I ran PET-OMat-S calculations in UPET 0.3.1 on 14 films that contain iodine, and the table below collects their mean nearest-neighbour distance and surface energy.

| crystal | crystal structure | film | mean nearest-neighbour distance (Å) | surface energy (J/m²) |
|---|---|---|---|---|
| CsBaI3(100) | Pnma | 9.1 Å | 3.5222 | 0.08 |
| FeBiI(100) | Pmn2_1 | 7.5 Å | 2.5502 | 0.46 |
| Cu2IN(100) | C2 | 9.3 Å | 1.9981 | 0.24 |
| Ag2IBr(100) | P4/nmm | 6.4 Å | 2.6202 | 0.10 |
| InI(001) | Cmcm | 7.0 Å | 3.2047 | 0.12 |
| SrLaI4(001) | C2/c | 9.3 Å | 3.2719 | 0.23 |
| Li3Sc2AlAs3I3(10-10) | P31m | 6.0 Å | 2.6146 | 0.46 |
| RbKIBr(110) | P4/mmm | 7.1 Å | 3.4857 | 0.08 |
| TlI(001) | rock salt | 10.7 Å | 3.4806 | 0.06 |
| K3I2Br(10-10) | P-3m1 | 17.2 Å | 3.3828 | 0.21 |
| Ni2AsI(11-20) | P-6m2 | 7.5 Å | 2.4081 | 0.28 |
| Na3I2Br(11-20) | P-6m2 | 8.6 Å | 3.0008 | 0.14 |
| Na3LiI4(10-10) | R-3m | 6.5 Å | 2.9047 | 0.19 |
| Na5I2Cl3(100) | C2/m | 6.1 Å | 2.6881 | 0.33 |

- On the whole, a larger mean nearest-neighbour distance mostly comes with a lower surface energy here.
- SrLaI4(001) and Ag2IBr(100) do not fit the tendency. With 3.2719 Å against 2.6202 Å, SrLaI4(001) has the larger mean nearest-neighbour distance, while its surface energy of 0.23 J/m² is higher than the 0.10 J/m² of Ag2IBr(100).
- The mean nearest-neighbour distance hardly differs between Ag2IBr(100) (2.6202 Å) and Li3Sc2AlAs3I3(10-10) (2.6146 Å), while the surface energy does, at 0.10 J/m² against 0.46 J/m².